Listed below are 11 films that contain oxygen and their work function, maximum atomic spin moment and mean nearest-neighbour distance, each computed in VASP 6.6.1 with PBE.

```
crystal        crystal structure                    film  work function (eV)  max. spin moment of an atom (μB)  mean nearest-neighbour distance (Å)
PtRuO4(100)                 Cmmm                   9.7 Å               6.239                              0.27                               1.9622
VWO4(010)                   Cmmm                  13.7 Å               5.104                              1.75                               1.9512
VO2(001)                P4_2/mnm                   5.7 Å               4.869                              1.12                               1.7822
TiCoO3(0001)                 R-3                   9.3 Å               4.744                              2.57                               1.8993
MgCu2O3(100)                Pmmn                   6.1 Å               4.635                              0.39                               1.9020
CeRuPO(100)               P4/nmm                   4.0 Å               4.095                              0.55                               2.2365
MgNiO2(11-20)               R-3m                   7.5 Å               3.974                              1.53                               2.0316
MnO(110)                       –  9 Å, Mn at the surface               3.436                              4.36                               2.1312
Sr2FeO4(001)              I4/mmm                  12.4 Å               2.480                              2.77                               2.1047
NdO(001)               rock salt                   5.0 Å               2.416                              3.32                               2.4206
Ce2TeO2(101)              I4/mmm                   3.9 Å               1.960                              0.94                               2.3965
```

An inverse relation between work function and mean nearest-neighbour distance is observed: a larger work function mostly goes with a smaller mean nearest-neighbour distance. This does not hold for PtRuO4(100) compared with TiCoO3(0001). With a larger work function, 6.239 eV versus 4.744 eV, PtRuO4(100) nonetheless has a larger mean nearest-neighbour distance, 1.9622 Å versus 1.8993 Å. The work functions range from 1.960 eV for Ce2TeO2(101) to 6.239 eV for PtRuO4(100).